**Point defects in crystals that contain titanium and their distance to the site's neighbours and change in volume per atom**

The table lists 16 point defects in crystals that contain titanium. For each, it gives the distance to the site's neighbours and change in volume per atom. All values were calculated with SevenNet-l3i5 in SevenNet 0.13.0.

```
crystal     crystal structure                                                                 defect  mean distance to neighbours (Å)  change in volume (%)
TiTa2C3                  C2/m  N-doped, −0.75% biaxial strain in the (11-20) plane, cell of 24 atoms                             2.26                  -0.2
BaSrTi2O6                I4mm                                              F-doped, cell of 40 atoms                             2.21                  -0.2
TiCo3Ir3Mo                 Pm                                                               16.7% Ru                             2.67                   0.0
HfTi2N3                 P-3m1                                                               16.7% Zr                             2.26                   0.2
Hf2TiN3                I4/mmm                                             Zr-doped, cell of 30 atoms                             2.27                   0.3
Ti3Nb2N5                 C2/m                                              O-doped, cell of 30 atoms                             2.28                   0.5
Ti2Nb2CN3              I4/mmm                                              B-doped, cell of 32 atoms                             2.21                   1.0
TiO2                       C2                                              N-doped, cell of 24 atoms                             1.82                   1.1
TiSi2                    Fddd                                                               6.25% Ga                             2.71                   1.1
TiTaAl4                  Amm2                                                               16.7% Zr                             2.89                   1.3
ScTiN2                   Pmmn                                             Zr-doped, cell of 32 atoms                             2.23                   1.8
TiGeO4                 I4_1/a                                             Zr-doped, cell of 24 atoms                             2.22                   2.3
Ti2CN                    R-3m                                              P-doped, cell of 28 atoms                             2.32                   2.7
LiTiO2               I4_1/amd                                             Hf-doped, cell of 32 atoms                             2.09                   2.9
TiSi                     Pnma                                                               12.5% Sb                             2.70                   4.5
Sr2TiO4                I4/mmm                                             Bi-doped, cell of 35 atoms                             2.18                   4.8
```

In this set, the change in volume per atom does not follow the distance to the site's neighbours in any clear way. The mean distance to the site's neighbours is 2.10 Å for the 5 crystals that contain oxygen. It is 2.44 Å for the remaining ones.